The table holds gap between filled and empty levels and maximum atomic spin moment for 7 point defects in crystals that contain zinc. The values come from HSE06 calculations run in VASP. Structures had been relaxed with r2SCAN before these calculations.

```
crystal      crystal structure                                      defect  gap between filled and empty levels (eV)  max. spin moment of an atom (μB)
MgZn3O4                   P3m1                  Cu-doped, cell of 32 atoms                                      2.77                             0.780
Zn3Ga2Se6                   R3  Ga vacancy (site 1 of 2), cell of 43 atoms                                      0.17                             0.457
ZnCdO2                    P3m1                                     4.17% N                                      0.42                             0.492
InGaZnO4                   R3m            N interstitial, cell of 29 atoms                                      1.58                             0.542
Zn2Sn3O8                P6_3mc                Sn vacancy, cell of 25 atoms                                      1.14                             0.735
Zn4Hg2TeSe5               P3m1                                      25% Tl                                      0.00                             0.208
Mg5ZnO6                   C2/m                                      20% Cu                                      2.57                             0.739
```

Of all entries, Cu-doped MgZn3O4 has the largest maximum atomic spin moment, at 0.780 μB, and Zn4Hg2TeSe5 with 25% Tl the smallest, at 0.208 μB. On the whole, sorting by gap between filled and empty levels also sorts by maximum atomic spin moment, with some departures. An exception: the N interstitial in InGaZnO4, with gap between filled and empty levels 1.58 eV, has a maximum atomic spin moment of 0.542 μB, while the Sn vacancy in Zn2Sn3O8, with gap between filled and empty levels 1.14 eV, has 0.735 μB. So the N interstitial in InGaZnO4 has the larger gap between filled and empty levels, but its maximum atomic spin moment is smaller.